# Calculated band gap and density of crystals of space group Cm

What follows is a table of band gap and density for 16 crystals of space group Cm, computed with VASP at the PBE level. No calculation is needed for the mean atomic mass, which is obtained from the composition given by the formula.

| crystal | mean atomic mass (u) | band gap (eV) | density (g/cm³) |
|---|---|---|---|
| K4AgAuBiSb | 99.00 | 1.05 | 4.58 |
| Zn3AlGa2Tl3O12 | 55.60 | 0.50 | 7.33 |
| Si2Ge3Pb | 80.21 | 0.00 | 5.28 |
| Nb3As3I2Br | 93.02 | 0.00 | 6.04 |
| Ga3InAsP3 | 61.48 | 0.74 | 4.47 |
| TaNb3As2P2 | 83.93 | 0.00 | 8.29 |
| Al3GaInAs3P2 | 55.22 | 1.33 | 3.90 |
| Ga3InP4 | 55.99 | 0.91 | 4.19 |
| Al12SbAs2P9 | 36.42 | 0.97 | 2.75 |
| TaNbCN | 74.97 | 0.00 | 11.07 |
| Ti3Mo5CN7 | 45.84 | 0.00 | 7.60 |
| Al2Ga2As2PN | 48.53 | 0.44 | 4.21 |
| Al2GaIn9As12 | 85.67 | 0.00 | 5.06 |
| Li3Cd3Ag6Sn4 | 92.51 | 0.00 | 7.70 |
| Si3Sn2C5 | 38.17 | 1.09 | 5.03 |
| Si5Ge6Sn | 57.91 | 0.29 | 4.17 |

- Looking at the band gap and the density side by side, one tends to fall as the other rises: a larger band gap mostly comes with a lower density.
- One departure from this trend is Si3Sn2C5: its band gap of 1.09 eV is larger than that of Si5Ge6Sn (0.29 eV), yet its density, 5.03 g/cm³, is higher than the 4.17 g/cm³ of Si5Ge6Sn.
- In addition, the data set shows Zn3AlGa2Tl3O12 with a larger band gap than Al2GaIn9As12 (0.50 eV and 0.00 eV, respectively), and Zn3AlGa2Tl3O12 still ends up with a higher density, 7.33 g/cm³ as opposed to 5.06 g/cm³.
- The mean band gap is 0.00 eV among the 3 crystals that contain niobium and 0.56 eV among the rest.